**Change in volume per atom, density of states near the Fermi level and distance to the site's neighbours in zinc-doped crystals from calculations**

This table lists the change in volume per atom, density of states near the Fermi level and distance to the site's neighbours of 11 zinc-doped crystals. The values were calculated with PBEsol in GPAW 26.7.0.

```json
[
  {"crystal": "CoPtSi4", "crystal structure": "P4/mmm", "defect": "Zn-doped, cell of 24 atoms", "change in volume (%)": 3.6, "DOS within 0.4 eV of the Fermi level (states/eV per atom)": 0.260, "mean distance to neighbours (Å)": 2.4983},
  {"crystal": "Ta2Cu3", "crystal structure": "I4/mmm", "defect": "Zn-doped, cell of 25 atoms", "change in volume (%)": 0.5, "DOS within 0.4 eV of the Fermi level (states/eV per atom)": 0.760, "mean distance to neighbours (Å)": 2.6814},
  {"crystal": "WSiGe", "crystal structure": "I4mm", "defect": "Zn-doped, cell of 27 atoms", "change in volume (%)": 0.4, "DOS within 0.4 eV of the Fermi level (states/eV per atom)": 0.252, "mean distance to neighbours (Å)": 2.6803},
  {"crystal": "Zr2Si", "crystal structure": "I4/mcm", "defect": "Zn-doped, cell of 24 atoms", "change in volume (%)": 0.4, "DOS within 0.4 eV of the Fermi level (states/eV per atom)": 0.678, "mean distance to neighbours (Å)": 2.7852},
  {"crystal": "LiGa2Pt", "crystal structure": "Heusler", "defect": "Zn-doped, cell of 32 atoms", "change in volume (%)": 0.0, "DOS within 0.4 eV of the Fermi level (states/eV per atom)": 0.232, "mean distance to neighbours (Å)": 2.6390},
  {"crystal": "Sr2Al2GaGe", "crystal structure": "Pmm2", "defect": "Zn-doped, cell of 24 atoms", "change in volume (%)": 0.0, "DOS within 0.4 eV of the Fermi level (states/eV per atom)": 0.435, "mean distance to neighbours (Å)": 2.4668},
  {"crystal": "Zr2Ga", "crystal structure": "I4/mcm", "defect": "Zn-doped, cell of 24 atoms", "change in volume (%)": -0.2, "DOS within 0.4 eV of the Fermi level (states/eV per atom)": 1.033, "mean distance to neighbours (Å)": 2.8183},
  {"crystal": "Ge", "crystal structure": "diamond", "defect": "Zn-doped, cell of 54 atoms", "change in volume (%)": -0.3, "DOS within 0.4 eV of the Fermi level (states/eV per atom)": 0.107, "mean distance to neighbours (Å)": 2.3881},
  {"crystal": "Al2Cu", "crystal structure": "CdI2 type", "defect": "Zn-doped, cell of 27 atoms", "change in volume (%)": -0.7, "DOS within 0.4 eV of the Fermi level (states/eV per atom)": 0.274, "mean distance to neighbours (Å)": 2.7471},
  {"crystal": "AlGaBiAs", "crystal structure": "R3m", "defect": "Zn-doped, cell of 28 atoms", "change in volume (%)": -0.8, "DOS within 0.4 eV of the Fermi level (states/eV per atom)": 0.114, "mean distance to neighbours (Å)": 2.5767},
  {"crystal": "Ga3Sb2As", "crystal structure": "P3m1", "defect": "Zn-doped, cell of 24 atoms", "change in volume (%)": -0.8, "DOS within 0.4 eV of the Fermi level (states/eV per atom)": 0.139, "mean distance to neighbours (Å)": 2.5247}
]
```

Crystals with a larger distance to the site's neighbours tend to have a higher density of states near the Fermi level as well. This is a general trend and not a strict rule. One exception can be seen when Zn-doped LiGa2Pt is compared with Zn-doped Sr2Al2GaGe. Zn-doped LiGa2Pt has the larger distance to the site's neighbours, 2.6390 Å against 2.4668 Å. But its density of states near the Fermi level is lower, 0.232 states/eV per atom against 0.435 states/eV per atom. Compare Zn-doped Ta2Cu3 and Zn-doped WSiGe. Their distance to the site's neighbours is almost the same, 2.6814 Å and 2.6803 Å. Their density of states near the Fermi level is not, with 0.760 states/eV per atom for Zn-doped Ta2Cu3 and 0.252 states/eV per atom for Zn-doped WSiGe. Zn-doped Zr2Ga has a density of states near the Fermi level of 1.033 states/eV per atom. This is the highest density of states near the Fermi level in the table. Zn-doped Ge has the lowest density of states near the Fermi level, at 0.107 states/eV per atom.